# Computed maximum shift of a host atom and gap between filled and empty levels, oxygen interstitials

This table gives calculated maximum shift of a host atom and gap between filled and empty levels of 7 oxygen interstitials. The calculations were done with r2SCAN in the unnamed plane-wave code.

| crystal | crystal structure | defect | max. shift of a host atom (Å) | gap between filled and empty levels (eV) |
|---|---|---|---|---|
| ZrHfGe2O8 | I-4 | O interstitial, cell of 25 atoms | 0.896 | 4.59 |
| ThNa2F6 | P-62m | O interstitial, cell of 28 atoms | 0.939 | 4.29 |
| SrTiO3 | I4/mcm | O interstitial, cell of 41 atoms | 0.705 | 2.29 |
| SnO2 | P4_2/mnm | O interstitial, cell of 25 atoms | 0.720 | 1.79 |
| SiSn3C4 | P-43m | O interstitial, cell of 33 atoms | 0.624 | 1.46 |
| AlIn5Sb6 | Pmm2 | O interstitial, cell of 25 atoms | 0.588 | 0.38 |
| GeSn4Te5 | R-3m | O interstitial, cell of 31 atoms | 0.537 | 0.00 |

Most crystals with a larger gap between filled and empty levels also have a larger maximum shift of a host atom, with some exceptions. Compare the O interstitial in ZrHfGe2O8 and the O interstitial in ThNa2F6. With 4.59 eV, the gap between filled and empty levels of the O interstitial in ZrHfGe2O8 is larger than the 4.29 eV of the O interstitial in ThNa2F6, yet its maximum shift of a host atom, 0.896 Å, is smaller than 0.939 Å. The O interstitial in ZrHfGe2O8 has the largest gap between filled and empty levels in the table (4.59 eV), and the O interstitial in GeSn4Te5 has the smallest gap between filled and empty levels (0.00 eV).